**Results for crystals of space group Pm: band gaps**

Below are the band gaps of 8 crystals of space group Pm. They were calculated, not measured. The method was LDA, and the program was GPAW with local orbitals. The calculations used structures relaxed earlier with rev-vdW-DF2. The mean atomic mass was taken from the formula. The calculations do not affect it.

| crystal | band gap (eV) | mean atomic mass (u) |
|---|---|---|
| Ge3SnSe3S | 0.6 | 76 |
| Ge3SnSe4 | 0.5 | 82 |
| Ge2Sn2TeSeS2 | 0.4 | 82 |
| ZrPtSe2S2 | 0.3 | 85 |
| Pb8Te2Se5S | 0.3 | 146 |
| Ge2SeS | 0.2 | 64 |
| MgPbSeS | 0.0 | 86 |
| Cu2Ge2TeSe3 | 0.0 | 80 |

Compare ZrPtSe2S2 with MgPbSeS. Their mean atomic masses nearly match, 85 u against 86 u. Their band gaps, 0.3 eV and 0.0 eV, are clearly apart. Sorting the crystals by mean atomic mass does not put them in any clear order of band gap. The 3 crystals that contain tin have a mean band gap of 0.5 eV. The others have a mean of 0.2 eV.